Mean nearest-neighbour distance and band gap of crystals that contain calcium: Calculated Values

This table covers 8 crystals that contain calcium. Their mean nearest-neighbour distance and band gap come from PBEsol calculations run in Quantum ESPRESSO 7.5. The mean atomic mass is not a calculated result but follows from the formula.

\begin{tabular}{lrrrr}
\hline
crystal & structure & mean nearest-neighbour distance (Å) & band gap (eV) & mean atomic mass (u) \\
\hline
Ca3P2O8 & R-3m & 1.7171 & 5.6 & 23.86 \\
KCaCO3F & P-6m2 & 1.7620 & 4.4 & 22.60 \\
Ca2MgAsN & P4/mmm & 2.4156 & 0.0 & 38.68 \\
Ca6SiGeO2 & Fm-3m & 2.5251 & 0.0 & 37.32 \\
CaCuSe2 & P4/mmm & 2.5666 & 0.0 & 65.39 \\
SrCa3S4 & Pm-3m & 2.8637 & 2.2 & 42.01 \\
Ca6As2IBr3Cl2 & Pmm2 & 2.8712 & 1.4 & 59.13 \\
CaHfTe3 & Pnma & 2.9034 & 0.3 & 120.27 \\
\hline
\end{tabular}

Of all entries, CaHfTe3 reaches the largest mean nearest-neighbour distance (2.9034 Å) and Ca3P2O8 the smallest (1.7171 Å). Crystals with a higher mean atomic mass mostly have a larger mean nearest-neighbour distance as well. Ca3P2O8 and KCaCO3F run against this tendency: Ca3P2O8 has the higher mean atomic mass (23.86 u against 22.60 u), yet its mean nearest-neighbour distance is smaller, 1.7171 Å against 1.7620 Å. Calculations with PBEsol usually underestimate band gaps relative to measurement. Calculations of this kind do not show whether all of these crystals can be made. Some exist only on paper.